Results for point defects in crystals that contain oxygen: maximum atomic spin moment and gap between filled and empty levels

This table gives computed maximum atomic spin moment and gap between filled and empty levels for 14 point defects in crystals that contain oxygen. The calculations used PBE as implemented in CP2K. All structures had been relaxed with LDA before these calculations.

```
crystal       crystal structure                                                                 defect  max. spin moment of an atom (μB)  gap between filled and empty levels (eV)
WPbO4                    I4_1/a                                     W-on-Pb antisite, cell of 24 atoms                              1.60                                      0.24
ZrHf3O8                    Pmm2                                              V-doped, cell of 24 atoms                              1.04                                      0.29
LiAlC2O6                    R-3                                              N-doped, cell of 40 atoms                              0.90                                      1.65
ZrGeO4                     F222    As-doped, +1.5% biaxial strain in the (110) plane, cell of 30 atoms                              0.86                                      0.83
TaNbO5                       Pm                                              N-doped, cell of 28 atoms                              0.83                                      0.85
Cs2RbTaO8                 I-42m                                              N-doped, cell of 24 atoms                              0.74                                      1.66
ZrHfO4                    P-4m2  Hf vacancy, +2.4% biaxial strain in the (001) plane, cell of 47 atoms                              0.68                                      0.33
AlGa2InO6                    R3                                           In vacancy, cell of 39 atoms                              0.51                                      0.00
ZrSiGe2O8                  C2/m                                             Bi-doped, cell of 48 atoms                              0.43                                      0.24
NbAlO4                     Cmmm                                              F-doped, cell of 24 atoms                              0.41                                      0.20
Al2O3                       R-3                             Al vacancy (site 2 of 3), cell of 39 atoms                              0.34                                      0.00
Mg2NbAlO6                    R3                                             Ge-doped, cell of 40 atoms                              0.26                                      0.22
Zn2GeSnO6                    R3                                                                 25% Li                              0.12                                      0.00
Ba2Sr2RuMoO8               Amm2                             Ba vacancy (site 2 of 2), cell of 27 atoms                              0.00                                      0.00
```

Crystals with a larger maximum atomic spin moment tend to have a larger gap between filled and empty levels. The trend is not strict. The trend does not hold for the W-on-Pb antisite in WPbO4 and N-doped Cs2RbTaO8. The W-on-Pb antisite in WPbO4 has a maximum atomic spin moment of 1.60 μB, which is larger than the 0.74 μB of N-doped Cs2RbTaO8. Its gap between filled and empty levels of 0.24 eV is still smaller than the 1.66 eV of N-doped Cs2RbTaO8.